# Computed densities for crystals of space group P2_13

This memo covers 10 crystals of space group P2_13. Their densities come from PBE calculations run in VASP and are given in the table that follows. Unlike the other columns, the mean atomic mass needs no calculation, since the formula alone determines it.

```
crystal  mean atomic mass (u)  density (g/cm³)
HgPd                      154            13.57
PtBiTe                    177            11.39
BaPtAs                    136             8.52
PdSbTe                    119             8.08
PdSnSe                    101             7.78
AlPd                       67             7.51
NiSnSe                     85             7.47
NiAsSe                     71             6.95
In2AsP                     84             5.45
Ga2AsP                     61             4.97
```

Of the crystals listed, HgPd has the highest density (13.57 g/cm³) and Ga2AsP has the lowest density (4.97 g/cm³). The table shows a positive tendency between density and mean atomic mass. A higher density mostly comes with a higher mean atomic mass. AlPd and In2AsP go against this tendency. The density of AlPd (7.51 g/cm³) is higher than that of In2AsP (5.45 g/cm³), yet its mean atomic mass (67 u) is lower than the mean atomic mass of In2AsP (84 u). Although the atoms of In2AsP are heavier than those of AlPd, In2AsP has the lower density. Its volume per atom is 25.565 Å³, compared with 14.748 Å³ for AlPd, and since density is mean atomic mass over volume per atom, this difference in volume decides the comparison. The mean density is 6.47 g/cm³ among the 4 crystals that contain arsenic and 9.30 g/cm³ among those that do not.